Calculated density and volume per atom of crystals of space group Fm-3m

We consider 15 crystals of space group Fm-3m. For each of them, density and volume per atom were calculated with PBEsol, using VASP.

\begin{tabular}{lrr}
\hline
crystal & density (g/cm³) & volume per atom (Å³) \\
\hline
Pd3Bi & 12.98 & 16.9 \\
Ru3Si & 10.43 & 13.2 \\
YbH3 & 9.31 & 7.8 \\
FeNi3 & 9.01 & 10.7 \\
Sn3Bi & 8.57 & 27.4 \\
SnTe3 & 7.65 & 27.2 \\
GaSn3 & 7.37 & 24.0 \\
Li3Au & 6.04 & 15.0 \\
K2TaNbO6 & 5.87 & 12.7 \\
Ti3Si & 4.76 & 15.0 \\
Ba3Mg & 3.94 & 46.0 \\
CaSiI6 & 3.65 & 47.2 \\
Sr3Mg & 2.82 & 42.3 \\
Ca3Y & 2.35 & 36.9 \\
Ca3Mg & 1.72 & 34.9 \\
\hline
\end{tabular}

The largest volume per atom in the table belongs to CaSiI6, at 47.2 Å³. The smallest belongs to YbH3, at 7.8 Å³. Next we compare the density with the volume per atom. Crystals with a higher density mostly have a smaller volume per atom.

An example against the trend is Sn3Bi compared with Ti3Si. With 8.57 g/cm³ against 4.76 g/cm³, Sn3Bi has the higher density. Its volume per atom, however, is larger: 27.4 Å³ against 15.0 Å³. The density of a crystal is its mean atomic mass divided by its volume per atom. For Sn3Bi the volume per atom is the larger one. Its mean atomic mass, however, is 141.28 u, compared with 42.92 u for Ti3Si. This heavier mass makes Sn3Bi the denser of the two.